On the electron affinity, ionisation energy, surface energy and minimum direct gap of films that contain aluminium

This table holds calculated electron affinity, ionisation energy, surface energy and minimum direct gap for 11 films that contain aluminium, obtained with r2SCAN in GPAW.

| crystal | crystal structure | film | electron affinity (eV) | ionisation energy (eV) | surface energy (J/m²) | minimum direct gap (eV) |
|---|---|---|---|---|---|---|
| Al2O3(11-20) | R3m | 7.5 Å | 2.94 | 6.96 | 1.703 | 4.16 |
| AlInO3(11-20) | R3c | 7.7 Å | 4.44 | 6.79 | 1.483 | 2.34 |
| Al2CO(11-20) | P-6m2 | 3.5 Å | 3.11 | 5.68 | 1.258 | 2.87 |
| Al2InSb3(010) | Imm2 | 6.7 Å | 4.77 | 5.00 | 0.653 | 0.85 |
| Al2GaAs3(11-20) | P3m1 | 4.0 Å | 3.61 | 5.80 | 0.647 | 2.34 |
| Al2GaSb2As(100) | Imm2 | 8.6 Å | 4.02 | 5.21 | 0.631 | 1.38 |
| AlGa4As5(100) | Imm2 | 4.0 Å | 3.57 | 5.60 | 0.601 | 2.03 |
| AlInAsP(11-20) | P3m1 | 4.1 Å | 3.56 | 5.88 | 0.597 | 2.46 |
| AlBSb2(11-20) | R3m | 8.0 Å | 4.35 | 4.95 | 0.534 | 0.90 |
| AlIn2SbAs2(010) | Imm2 | 4.3 Å | 3.62 | 4.92 | 0.495 | 1.30 |
| AlTlAsP(11-20) | P3m1 | 10.3 Å | 4.26 | 5.14 | 0.439 | 0.98 |

The surface energy ranged from 0.439 J/m² for AlTlAsP(11-20) to 1.703 J/m² for Al2O3(11-20). Crystals with a higher surface energy mostly had a higher ionisation energy as well. One exception was Al2InSb3(010): its surface energy was higher than that of AlInAsP(11-20) (0.653 J/m² against 0.597 J/m²), yet its ionisation energy was lower (5.00 eV against 5.88 eV). For the crystals that contain oxygen, 3 in all, the mean surface energy came to 1.481 J/m². The others averaged 0.575 J/m².